Calculated values of effective electron mass and band gap across crystals of space group P3m1 that contain carbon

Each row of the table corresponds to one of 7 crystals of space group P3m1 that contain carbon and gives its effective electron mass and band gap. The values were calculated with LDA using GPAW. The crystal structures used here had already been relaxed with r2SCAN before these calculations were run.

```
crystal    electron mass (mₑ)  band gap (eV)
HfSi5C6                   1.0          1.017
ZrSi5C6                   0.8          0.881
ZrSi4C5                   0.7          0.991
HfTi2SiC4                 0.6          0.674
Si3CO8                    0.6          5.112
Si4SnC5                   0.4          0.737
Si4GeC5                   0.4          1.642
```

The band gap ranges from 0.674 eV for HfTi2SiC4 up to 5.112 eV for Si3CO8. There is no evident connection between the effective electron mass and the band gap of the crystals listed here.